Calculated maximum gap near the Fermi level, defect formation energy and maximum shift of a host atom for oxygen interstitials

For 6 oxygen interstitials, maximum gap near the Fermi level, defect formation energy and maximum shift of a host atom were calculated with r2SCAN+D4 using the unnamed code. The results are given below.

| crystal | crystal structure | defect | max. gap near the Fermi level (eV) | defect formation energy (eV) | max. shift of a host atom (Å) |
|---|---|---|---|---|---|
| MgCdS2 | P3m1 | O interstitial, cell of 37 atoms | 2.547 | -0.6 | 0.67 |
| NaLiAsPN4 | I-4 | O interstitial, cell of 33 atoms | 3.330 | 0.9 | 0.52 |
| Bi2SeO5 | Aem2 | O interstitial, cell of 33 atoms | 3.405 | -0.5 | 0.55 |
| NaMgF3 | Pnma | O interstitial, cell of 41 atoms | 4.423 | 3.3 | 1.08 |
| RbAsF6 | R-3 | O interstitial, cell of 25 atoms | 4.642 | 2.5 | 0.91 |
| ThSiO4 | I4_1/amd | O interstitial, cell of 37 atoms | 5.001 | 1.6 | 0.51 |

Defect formation energy ranges from -0.6 eV for the O interstitial in MgCdS2 to 3.3 eV for the O interstitial in NaMgF3. On the whole, maximum gap near the Fermi level follows defect formation energy. Entries with a higher defect formation energy mostly show a larger maximum gap near the Fermi level. The tendency does not hold for the O interstitial in NaMgF3 compared with the O interstitial in ThSiO4. Although the defect formation energy of the O interstitial in NaMgF3 is higher (3.3 eV against 1.6 eV), its maximum gap near the Fermi level, 4.423 eV, is smaller than the 5.001 eV of the O interstitial in ThSiO4.

All defects are treated as neutral, with energies given for exchange of atoms with the pure elements.